For 8 crystals that contain antimony, we calculated the maximum atomic spin moment and formation energy with rev-vdW-DF2, using VASP 6.6.1. The results are given below. The column of mean atomic mass is determined by the formula, not by the calculations.

```
crystal              max. spin moment of an atom (μB)  mean atomic mass (u)  formation energy (eV/atom)
Mn2Sb2Te5 (P-3m1)                               4.128                110.16                      -0.050
MnBeSbCl (Cm)                                   3.976                 55.29                      -0.167
CrWSb2Cl2 (P-6m2)                               3.596                 91.71                      -0.162
MnSbO3 (P4mm)                                   3.270                 44.94                      -1.462
Cr2SbTe2 (P6_3/mmc)                             2.809                 96.19                      -0.037
AlCoSb2O6 (Pmm2)                                2.779                 42.54                      -1.689
V2SbTe2 (P6_3/mmc)                              1.417                 95.77                      -0.170
CoSb2Te4 (R-3m)                                 0.566                116.12                      -0.022
```

CoSb2Te4 has the highest formation energy in the table, and AlCoSb2O6 has the lowest formation energy. Crystals with a higher mean atomic mass tend to have a higher formation energy as well. The trend does not hold for Mn2Sb2Te5 and Cr2SbTe2. Although the mean atomic mass of Mn2Sb2Te5 is higher (110.16 u compared with 96.19 u), its formation energy is lower, at -0.050 eV/atom against -0.037 eV/atom. Crystals that contain tellurium, 4 in number, have a mean formation energy of -0.070 eV/atom, whereas the others have one of -0.870 eV/atom.